The table lists formation energy and band gap for 11 crystals of space group Pmn2_1, calculated at the PBEsol level with ABINIT 10.8.3. Mean atomic masses are taken from the formulas, not from the calculations.

\begin{tabular}{lrrr}
\hline
crystal & formation energy (eV/atom) & band gap (eV) & mean atomic mass (u) \\
\hline
Li3PO4 & -2.4699 & 6.03 & 14.5 \\
Li3AsO4 & -1.9705 & 4.40 & 20.0 \\
Li3SbO4 & -1.8210 & 2.80 & 25.8 \\
Li3BiO4 & -1.5278 & 1.36 & 36.7 \\
CdSO4 & -1.4514 & 3.32 & 34.7 \\
ScBN2 & -1.3531 & 0.76 & 20.9 \\
LiCuCl2 & -1.1433 & 1.59 & 35.3 \\
Al2AsP & -0.4987 & 1.54 & 40.0 \\
GaBPN & -0.4864 & 0.88 & 31.4 \\
Ga2AsN & -0.2576 & 0.00 & 57.1 \\
InBN2 & -0.1609 & 1.11 & 38.4 \\
\hline
\end{tabular}

The band gap of Li3PO4, 6.03 eV, is the largest band gap listed, while that of Ga2AsN, 0.00 eV, is the smallest band gap. The band gap tends to run against the formation energy: a higher formation energy usually comes with a smaller band gap. The tendency does not hold for LiCuCl2 and Li3BiO4. With a higher formation energy (-1.1433 eV/atom against -1.5278 eV/atom), LiCuCl2 still has a larger band gap (1.59 eV against 1.36 eV). The mean band gap is 3.58 eV for the 5 crystals that contain oxygen and 0.98 eV for all others.

Calculations with PBEsol usually underestimate band gaps compared with measurement.